**Computed density, formation energy and mean nearest-neighbour distance for crystals that contain nitrogen**

This entry gives the calculated density, formation energy and mean nearest-neighbour distance for 11 crystals that contain nitrogen, obtained with SevenNet-l3i5 in SevenNet. The mean atomic mass listed here derives from the formula and needs no calculation.

```
crystal    structure  density (g/cm³)  formation energy (eV/atom)  mean nearest-neighbour distance (Å)  mean atomic mass (u)
W6P5N          P-62m            13.07                       -0.30                                2.345                   106
Zr7NbN8         C2/m             7.22                       -1.62                                2.275                    53
ZrWN2         P4/mmm            11.06                       -0.80                                2.239                    76
Sc4AlInN6       C2/m             4.97                       -1.40                                2.193                    34
TiW4CN4         P3m1            13.72                       -0.40                                2.173                    85
Nb2AlN3        P-6m2             6.81                       -1.00                                2.160                    42
Ti3CrN4        Pm-3m             5.51                       -1.43                                2.116                    31
RuW3CN3         P3m1            13.83                       -0.02                                2.109                    88
GaIn5N6           Cm             6.57                       -0.02                                2.094                    61
NbMoN2           P-6             7.90                       -0.74                                2.041                    54
AlB3N4          P3m1             3.39                       -0.95                                1.588                    14
```

A mean formation energy of -0.38 eV/atom holds for the 4 crystals that contain tungsten, against -1.02 eV/atom for the rest. In most pairs of crystals, the one with the higher mean atomic mass also has the higher formation energy. Against the trend, the formation energy of Zr7NbN8 is lower than that of AlB3N4, -1.62 eV/atom against -0.95 eV/atom, although its mean atomic mass is higher, 53 u against 14 u.